# Ionisation energy and band gap of single layers

For 11 single layers, we calculated the ionisation energy and band gap with HSE06@PBE as implemented in GPAW. The crystal structures had been relaxed beforehand with a different method, r2SCAN.

| crystal | ionisation energy (eV) | band gap (eV) |
|---|---|---|
| CdCl2 | 8.952 | 5.3 |
| Cd3SiPb2Cl18 | 8.676 | 2.7 |
| ZnGeBr6 | 7.773 | 2.6 |
| Cd2PbBr6 | 7.535 | 4.2 |
| CdPb2Br6 | 7.491 | 3.9 |
| HfSn3S8 | 7.234 | 1.7 |
| KI | 6.446 | 5.0 |
| Ga3TeSe2 | 5.839 | 2.3 |
| As | 5.761 | 2.2 |
| Sb2Te3 | 5.053 | 1.1 |
| Pb8SeS7 | 4.830 | 2.2 |

Crystals with a higher ionisation energy tend to have a larger band gap as well. The tendency does not hold for ZnGeBr6 and KI. Although ZnGeBr6 has a higher ionisation energy, 7.773 eV compared with 6.446 eV, its band gap of 2.6 eV is smaller than the 5.0 eV of KI. The band gap is largest for CdCl2 and smallest for Sb2Te3.